This table gives the net spin moment per atom and work function of 7 films that contain antimony, as obtained from PBEsol calculations carried out in VASP. All structures were taken from an earlier relaxation with PBE.

```
crystal	crystal structure	film	net moment per atom (μB)	work function (eV)
CrSb(11-20)	NiAs type	4.0 Å	1.50	5.1
MnNiSb(110)	half-Heusler	10.4 Å	1.33	4.6
MnCrAlSb(001)	P2_1	9.9 Å	1.20	4.2
Fe2CuAuSb2(001)	–	8 Å, Sb at the surface	0.96	4.2
FeSb(11-20)	NiAs type	8.0 Å	0.96	4.5
FeSb2(001)	Pnnm	8.3 Å	0.53	4.4
Cr3SbP2(001)	–	9 Å, Sb at the surface	0.47	4.7
```

We find no clear connection between the work function and the net spin moment per atom for these crystals. The net spin moment per atom is largest for CrSb(11-20) (1.50 μB) and smallest for Cr3SbP2(001) (0.47 μB).